# Table of density of states near the Fermi level and net spin moment per atom for films that contain germanium

The data set covers 12 films that contain germanium. Their density of states near the Fermi level and net spin moment per atom are computed values, from PBE calculations run in SIESTA.

```
crystal            crystal structure                     film  DOS within 0.2 eV of the Fermi level (states/eV per atom)  net moment per atom (μB)
CoNi2Ge3(010)                      –  10 Å, Co at the surface                                                      0.577                      0.12
CoGe2(10-10)               CdI2 type                    7.9 Å                                                      0.742                      0.15
VNi4Si2Ge(100)                     –    9 Å, V at the surface                                                      0.701                      0.25
Mn3Fe3Si4Ge8(100)                  –   9 Å, Si at the surface                                                      0.605                      0.53
MnFeGe4(100)                       –   9 Å, Ge at the surface                                                      0.699                      0.57
Mn3Fe3Ge8Pb4(100)                  –   9 Å, Pb at the surface                                                      0.750                      0.66
MnNi2Ge2(001)                   Cmcm                    9.9 Å                                                      0.614                      0.67
Mn3Fe3Ge8Sn4(100)                  –   9 Å, Sn at the surface                                                      0.789                      0.68
Mn2SiGe(100)                    P2_1                   13.8 Å                                                      0.779                      0.86
FeGe(10-10)                   P6/mmm                   10.0 Å                                                      0.654                      0.86
FeCo2Ge(110)                 Heusler                    4.1 Å                                                      0.965                      1.33
Mn3Ge(0001)                 P6_3/mmc                    8.3 Å                                                      1.128                      1.57
```

In most cases, the entries with a larger net spin moment per atom are also those with a higher density of states near the Fermi level. MnNi2Ge2(001) and CoGe2(10-10) go against this tendency. The net spin moment per atom of MnNi2Ge2(001) is larger (0.67 μB compared with 0.15 μB), but its density of states near the Fermi level, at 0.614 states/eV per atom, is lower than the 0.742 states/eV per atom of CoGe2(10-10). The same holds for FeGe(10-10) compared with Mn3Fe3Ge8Pb4(100): although the net spin moment per atom of FeGe(10-10) (0.86 μB) is larger than that of Mn3Fe3Ge8Pb4(100) (0.66 μB), the density of states near the Fermi level of FeGe(10-10) is lower, at 0.654 states/eV per atom against 0.750 states/eV per atom. Averaged over the 3 entries that contain nickel, the net spin moment per atom is 0.35 μB, compared with 0.80 μB for the rest.